Substitution energy and maximum atomic spin moment of iridium-doped crystals

I ran r2SCAN+rVV10 calculations in the unnamed plane-wave code on 11 iridium-doped crystals to get their substitution energy and maximum atomic spin moment. The table gives the results.

```
crystal,crystal structure,defect,substitution energy (eV),max. spin moment of an atom (μB)
HfS2,CdI2 type,"Ir-doped, cell of 27 atoms",5.394,0.334
Hf3N4,I-43d,"Ir-doped, cell of 28 atoms",7.544,0.408
SnS,Pnma,"Ir-doped, cell of 32 atoms",2.515,0.439
SrTiO3,cubic perovskite,"Ir-doped, cell of 40 atoms",8.219,0.517
InSe,R3m,"Ir-doped, cell of 28 atoms",3.132,0.943
La2MgCoO6,R-3,"Ir-doped, cell of 40 atoms",0.939,1.018
MoO3,P2_1/c,"Ir-doped, cell of 32 atoms",6.667,1.018
CdS,zinc blende,"Ir-doped, cell of 32 atoms",3.485,1.563
Co,hcp,"Ir-doped, cell of 36 atoms",0.009,1.834
LiLa2FeO6,R-3,"Ir-doped, cell of 40 atoms",2.297,2.412
AlFeCo2,Heusler,"Ir-doped, cell of 32 atoms",-0.519,2.981
```

The largest maximum atomic spin moment here belongs to Ir-doped AlFeCo2, at 2.981 μB. At the other end is Ir-doped HfS2, with 0.334 μB. I see the maximum atomic spin moment and the substitution energy moving in opposite directions in most cases: a crystal with a larger maximum atomic spin moment usually has a lower substitution energy. Compare Ir-doped MoO3 with Ir-doped SnS: the first has the larger maximum atomic spin moment (1.018 μB against 0.439 μB) and still the higher substitution energy (6.667 eV against 2.515 eV). Mean maximum atomic spin moment: 1.944 μB over the 3 crystals that contain cobalt, 0.954 μB over the rest. I treat the defects as neutral and give their energies for atoms exchanged with the pure elements.